**Worked example: minimum direct gap and formation energy of crystals that contain bismuth**

For this exercise we calculated the minimum direct gap and formation energy of 12 crystals that contain bismuth with r2SCAN, using VASP 6.6.1, and collected the results in the table. A calculation like this cannot show that a crystal can be made, and some of the crystals listed have so far existed only on paper.

| crystal | structure | minimum direct gap (eV) | formation energy (eV/atom) |
|---|---|---|---|
| KHf2BiO6 | Amm2 | 4.43 | -2.9771 |
| Cs3BiBr6 | Fm-3m | 3.85 | -1.6598 |
| Ba2TaBiO6 | C2/m | 2.89 | -2.8090 |
| TaPb2BiO6 | C2/m | 2.54 | -1.9223 |
| LaAlBi2O6 | Pmn2_1 | 2.49 | -2.2605 |
| AlBiO3 | cubic perovskite | 2.43 | -2.2472 |
| GaAu2BiO4 | P-3m1 | 1.42 | -0.8874 |
| BaSrBi2O6 | Cm | 1.25 | -2.0183 |
| Li3LaBiP | P3m1 | 1.21 | -0.9707 |
| CsMgBi | P4/nmm | 1.06 | -0.6300 |
| Li6BiAs | P4/mmm | 1.04 | -0.6812 |
| Ca2AuBi | Heusler | 0.23 | -0.9345 |

The formation energy is highest for CsMgBi, at -0.6300 eV/atom, and lowest for KHf2BiO6, at -2.9771 eV/atom. Compare the minimum direct gap with the formation energy: where the first is larger, the second is usually lower. The tendency does not hold for Cs3BiBr6 and LaAlBi2O6. The minimum direct gap of Cs3BiBr6 is larger, 3.85 eV against 2.49 eV, but its formation energy, -1.6598 eV/atom, is higher than that of LaAlBi2O6, -2.2605 eV/atom. The 7 crystals that contain oxygen have a mean formation energy of -2.1603 eV/atom, the others one of -0.9752 eV/atom.